## Mean nearest-neighbour distance and density of elemental crystals

Calculations with LDA in CP2K 2026.2 gave the mean nearest-neighbour distance and density of 16 elemental crystals, which are listed in the table.

| crystal | mean nearest-neighbour distance (Å) | density (g/cm³) |
|---|---|---|
| K (fcc) | 4.5620 | 0.967 |
| Ca (fcc) | 3.8416 | 1.660 |
| Si (diamond) | 2.3337 | 2.383 |
| Al (P6_3/mmc) | 2.7898 | 2.857 |
| Ge (R-3) | 2.4441 | 6.087 |
| Se (C2/m) | 2.6969 | 6.105 |
| Ga (I-43d) | 2.7704 | 6.685 |
| Te (P4/mmm) | 3.1433 | 6.751 |
| Sb (R-3m) | 2.9046 | 6.816 |
| Sb (P4/mmm) | 3.0343 | 7.123 |
| In (I4_1/amd) | 3.0102 | 7.396 |
| In (fcc) | 3.2765 | 7.665 |
| In (P6_3/mmc) | 3.2702 | 7.673 |
| Co (hcp) | 2.4204 | 9.669 |
| Mo (fcc) | 2.7858 | 10.422 |
| Bi (fcc) | 3.4880 | 11.565 |

No clear connection between the mean nearest-neighbour distance and the density appeared in these data.

Volumes from LDA are usually slightly smaller than measured ones, which makes the densities slightly too high.